For 18 films with (100) faces, the table gives the density of states near the Fermi level and work function as calculated in CP2K at the PBE level. Structure relaxation was done separately, with PBEsol, before these runs.

```
crystal          crystal structure    film  DOS within 0.2 eV of the Fermi level (states/eV per atom)  work function (eV)
BaMgGe(100)                 P4/nmm   9.3 Å                                                      0.281                2.56
ZrHfN2(100)                   Pmmn   9.4 Å                                                      0.512                3.75
TaMo(100)                     Cmmm   9.6 Å                                                      1.212                3.84
Zr2Hf2CuAu(100)               C2/m  22.5 Å                                                      0.937                3.90
TiW2(100)                     Fmmm   7.8 Å                                                      0.968                3.91
CoAgSn2(100)                Pmn2_1   7.8 Å                                                      0.732                4.01
LaRhSi3(100)                  I4mm   8.5 Å                                                      0.447                4.03
Al3NiRu(100)                  I4mm   9.2 Å                                                      0.478                4.19
NbWSi4(100)                   C2/m  12.0 Å                                                      0.496                4.36
HfCo2Si2(100)               I4/mmm   5.5 Å                                                      1.056                4.50
NiPdSi2(100)                Pmn2_1   5.1 Å                                                      0.391                4.54
ZrCo2Si2(100)               I4/mmm   3.7 Å                                                      0.901                4.63
CoNi2Si6(100)               I4/mmm   3.8 Å                                                      0.424                4.63
NiPtGe(100)                   Pmmn   7.0 Å                                                      0.703                4.79
AlCuRu2(100)                Pmn2_1   6.5 Å                                                      0.841                4.88
PdSi(100)                     Pnma  16.6 Å                                                      0.355                4.90
Ti2GaSeS2(100)                  C2  14.1 Å                                                      0.541                5.18
RhO2(100)                   rutile  11.2 Å                                                      0.836                6.43
```

TaMo(100) has the highest density of states near the Fermi level in the table, 1.212 states/eV per atom, and BaMgGe(100) has the lowest density of states near the Fermi level, 0.281 states/eV per atom. Knowing the work function of a crystal in this table tells little about its density of states near the Fermi level. With a work function of 4.54 eV for NiPdSi2(100) and 4.63 eV for ZrCo2Si2(100), the two are close, yet their densities of states near the Fermi level differ: 0.391 states/eV per atom against 0.901 states/eV per atom.